**Lattice parameter a and density of states near the Fermi level in a set of crystals of the Cu3Au type**

Below are 16 crystals of the Cu3Au type. Their lattice parameter a and density of states near the Fermi level come from revPBE calculations carried out in SIESTA 5.4.2.

| crystal | a (Å) | DOS within 0.2 eV of the Fermi level (states/eV per atom) |
|---|---|---|
| NiW3 | 3.93 | 0.81 |
| FePt3 | 3.93 | 0.99 |
| Zr3Cu | 4.34 | 1.30 |
| CaTl3 | 4.99 | 0.65 |
| NbW3 | 4.10 | 1.49 |
| Li3Au | 4.00 | 0.34 |
| InPt3 | 4.08 | 0.82 |
| MnPt3 | 3.95 | 0.83 |
| MnNi3 | 3.60 | 0.89 |
| CaPb3 | 5.05 | 0.39 |
| ZrIr3 | 3.99 | 0.73 |
| RuW3 | 3.99 | 1.00 |
| HfIr3 | 3.98 | 0.73 |
| ScAl3 | 4.13 | 0.35 |
| Sr3Ca | 5.79 | 1.09 |
| AuPd3 | 4.03 | 1.27 |

Of all entries, NbW3 has the highest density of states near the Fermi level (1.49 states/eV per atom) and Li3Au has the lowest (0.34 states/eV per atom). Sorting the crystals by lattice parameter a gives no clear pattern in their density of states near the Fermi level.